In this example, 9 crystals of space group P4/mmm are compared. Their elastic constant C12, elastic constant C33 and density were calculated with PET-OMat-S, using UPET 0.3.1.

```
crystal      C12 (GPa)  C33 (GPa)  density (g/cm³)
TeSeO2           −7.06         88            4.534
TiAl2Mo          84.38        175            5.212
Al8Co3Ni4Rh     131.32        196            6.267
BaZrGa2O6       139.02        275            6.554
TiNb3CN3        136.73        562            7.293
TiCrPb2O6       131.42        224            8.286
MnCo3           128.56        190            8.425
InNiCu2         124.33        172            9.075
ZnPt6Sn         139.85        240           17.660
```

A higher elastic constant C33 mostly goes with a higher elastic constant C12 in this table, but not in every case. Not all crystals follow the trend, as TiNb3CN3 and ZnPt6Sn show. The elastic constant C33 is higher for TiNb3CN3 (562 GPa versus 240 GPa), but the elastic constant C12 of TiNb3CN3, 136.73 GPa, is lower than that of ZnPt6Sn, 139.85 GPa. The highest elastic constant C33 in the table is found for TiNb3CN3 (562 GPa), and the lowest elastic constant C33 for TeSeO2 (88 GPa). The 3 crystals that contain titanium have a mean elastic constant C33 of 320 GPa. For the others, a mean of 194 GPa is found.